For 9 films that contain nickel, the density of states near the Fermi level, surface energy and work function were determined by calculation. The method was PBEsol and the code was VASP.

| crystal | crystal structure | film | DOS within 0.2 eV of the Fermi level (states/eV per atom) | surface energy (J/m²) | work function (eV) |
|---|---|---|---|---|---|
| Al3Ni(11-20) | R-3m | 8.5 Å | 0.44 | 1.4 | 4.213 |
| NiSi(110) | Pnma | 5.6 Å | 0.51 | 2.3 | 4.760 |
| SrNi2As2(101) | I4/mmm | 7.6 Å | 0.59 | 0.9 | 4.436 |
| TiAl4Ni(010) | Amm2 | 3.9 Å | 0.61 | 1.6 | 4.300 |
| Ni2Cu3(10-11) | R-3m | 8.6 Å | 0.88 | 2.3 | 4.790 |
| NiMo(101) | P4/mmm | 12.8 Å | 1.01 | 2.6 | 4.933 |
| TiNi(010) | P2_1/m | 7.9 Å | 1.11 | 2.4 | 4.326 |
| CoNiSi(100) | Pnma | 4.9 Å | 1.14 | 2.5 | 4.464 |
| NiMo3(111) | Cu3Au type | 6.6 Å | 1.30 | 2.9 | 4.903 |

A higher surface energy is, for the most part, accompanied by a larger work function. Comparing TiAl4Ni(010) with SrNi2As2(101) illustrates a departure from the trend. With a surface energy of 1.6 J/m² against 0.9 J/m², TiAl4Ni(010) might be expected to follow the pattern, yet its work function of 4.300 eV is smaller than the 4.436 eV found for SrNi2As2(101).